## Values of volume per atom and minimum optical phonon frequency in crystals of space group P-6m2 that contain nitrogen

The volume per atom and minimum optical phonon frequency in this table rest on calculations with PBEsol in GPAW and cover 10 crystals of space group P-6m2 that contain nitrogen.

| crystal | volume per atom (Å³) | min. optical phonon at Γ (cm⁻¹) |
|---|---|---|
| TiMoN2 | 9.65 | 183 |
| Na6PN | 19.89 | −40 |
| HfWN2 | 10.80 | 134 |
| YNbSN2 | 14.47 | 74 |
| Al2CuSiN4 | 9.96 | 121 |
| Na6BiN | 24.10 | −137 |
| ZrTiN2 | 10.54 | 214 |
| TaWN2 | 10.34 | 130 |
| HfTaN2 | 10.91 | 119 |
| HfVN2 | 9.97 | 157 |

The table places Na6BiN at the top in volume per atom with 24.10 Å³ and TiMoN2 at the bottom with 9.65 Å³. In most pairs of crystals, the one with the higher minimum optical phonon frequency has the smaller volume per atom. One exception involves ZrTiN2 and Al2CuSiN4. The minimum optical phonon frequency of ZrTiN2 (214 cm⁻¹) exceeds that of Al2CuSiN4 (121 cm⁻¹), while its volume per atom (10.54 Å³) is larger than that of Al2CuSiN4 (9.96 Å³). The table lists imaginary frequencies as negative numbers. Any such entry means that the structure is unstable in this form.